We calculated the volume per atom and formation energy of 11 crystals that contain titanium with PBE. The runs were done in CP2K 2026.2. The table below collects the results. Unlike the other columns, the mean atomic mass comes from the formula. Volumes from PBE are usually slightly larger than measured ones. The densities are correspondingly slightly low.

```
crystal             volume per atom (Å³)  mean atomic mass (u)  formation energy (eV/atom)
ZrTi2NbSi8 (Amm2)                 15.176                 42.05                      −0.533
Ti3SnO8 (P3m1)                    25.959                 32.53                      −2.523
HfTiO4 (Cmmm)                     11.600                 48.39                      −3.273
TiSnO3 (Amm2)                     13.254                 42.91                      −2.241
TiWSn4 (Fdd2)                     22.004                117.76                       0.029
ZrTiO4 (Pnc2)                     11.675                 33.85                      −3.200
Sr2TiBiO6 (P4/mmm)                14.735                 52.81                      −2.341
Ti2NbO6 (C222)                    21.568                 31.63                      −2.758
TiMo5N6 (C2/m)                    10.103                 50.97                      −0.659
TiGeN2 (R-3m)                     11.213                 37.13                      −0.512
Ti4AlSi4Ge3 (C2)                  15.248                 45.72                      −0.440
```

No systematic dependence of the volume per atom on the mean atomic mass appears in these data.